So we have 10 crystals of space group I-4m2 that contain germanium. For each, the table shows the elastic constant C11, elastic constant C44 and Young's modulus, calculated with MACE-MPA-0. The code was MACE.

```
crystal,C11 (GPa),C44 (GPa),Young's modulus (GPa)
HfSi4Ge2C3,162.16,27,82.41
Ge3SnPb2,55.67,17,35.40
HfGeO4,279.06,55,167.34
CeCuAgGe2,141.53,45,108.43
YTaSiGeO8,302.42,52,185.43
SrFePdGe2,127.28,42,94.14
YTaGe2O8,309.24,72,199.70
Si2Ge3Pb,88.49,24,55.93
SiGeO4,355.34,109,265.71
ZrGeO4,256.46,47,143.67
```

For the Young's modulus, the two ends are SiGeO4 at 265.71 GPa and Ge3SnPb2 at 35.40 GPa. Put the elastic constant C44 next to the Young's modulus. Mostly, when one goes up, so does the other.

But look at HfGeO4 and YTaSiGeO8. HfGeO4 has the higher elastic constant C44, 55 GPa against 52 GPa. Yet its Young's modulus is lower: 167.34 GPa against 185.43 GPa. There are 5 crystals here that contain oxygen. On average their Young's modulus is 192.37 GPa, against 75.26 GPa for the remaining ones.